Below are 12 crystals that contain tantalum with their formation energy and density. All values were calculated with r2SCAN using VASP.

```
crystal             formation energy (eV/atom)  density (g/cm³)
TaW12Mo (P-1)                          -0.0364           18.326
Ta2Ag3 (I4/mmm)                         0.3393           13.153
TiTaC2 (P4/mmm)                        -0.9524            9.822
TaVIr2O8 (Cmm2)                        -1.9478            9.521
TiTaNbC3 (Pm)                          -0.8669            9.100
Ti2Ta2NbVC6 (Amm2)                     -0.8131            8.833
TaNb5N6 (P-6)                          -1.3855            8.818
TaInSn2O6 (Fm-3m)                      -1.8774            7.615
Ba2TaPO6 (P4/mmm)                      -2.6663            7.093
Na2TaO3 (C2/m)                         -2.4244            6.564
TaNbP2O10 (Pm)                         -2.3291            4.577
TaNb2VO10 (Amm2)                       -2.7759            4.207
```

The formation energy and the density mostly move together, so a higher formation energy usually means a higher density. Not every pair fits. The formation energy of Ti2Ta2NbVC6 is higher than that of TiTaC2 (-0.8131 eV/atom against -0.9524 eV/atom), and still the density of Ti2Ta2NbVC6 is lower (8.833 g/cm³ against 9.822 g/cm³). TaNb5N6 and TaVIr2O8 also go against the trend. TaNb5N6 has the higher formation energy (-1.3855 eV/atom against -1.9478 eV/atom), yet its density is lower (8.818 g/cm³ against 9.521 g/cm³). The mean density is 6.596 g/cm³ across the 6 crystals that contain oxygen, compared with 11.342 g/cm³ across the others. Among these, TaW12Mo has the highest density (18.326 g/cm³) and TaNb2VO10 has the lowest density (4.207 g/cm³). Some of these crystals exist only on paper, and calculations of this kind can't say whether all of them can be made.